**Calculated entropy at 298 K, lattice parameter a and Young's modulus of crystals with the Heusler structure**

The table below lists the entropy at 298 K, lattice parameter a and Young's modulus of 9 crystals with the Heusler structure, as I calculated them with PET-OMAD-S in UPET.

```
crystal	entropy at 298 K (J/(K·mol of atoms))	a (Å)	Young's modulus (GPa)
TiGaNi2	33.0	5.81	137.2
LiCu2Si	27.8	5.68	129.8
TiTaMo2	32.7	6.33	97.2
LiGa2Ir	32.8	6.01	93.4
YCu2Sn	40.5	6.54	89.4
LuInPd2	45.3	6.62	86.5
MgScAg2	38.3	6.65	79.2
MgCdAg2	42.2	6.58	60.0
Mg2AgRh	33.2	6.33	59.0
```

Of the crystals listed, MgScAg2 has the largest lattice parameter a (6.65 Å) and LiCu2Si the smallest lattice parameter a (5.68 Å). Where the entropy at 298 K is higher, the lattice parameter a tends to be larger too.

The tendency does not hold for TiGaNi2 and TiTaMo2. The entropy at 298 K of TiGaNi2 is higher (33.0 J/(K·mol of atoms) against 32.7 J/(K·mol of atoms)), but its lattice parameter a (5.81 Å) is smaller than that of TiTaMo2 (6.33 Å). The 3 crystals that contain magnesium have a mean lattice parameter a of 6.52 Å, the others one of 6.17 Å.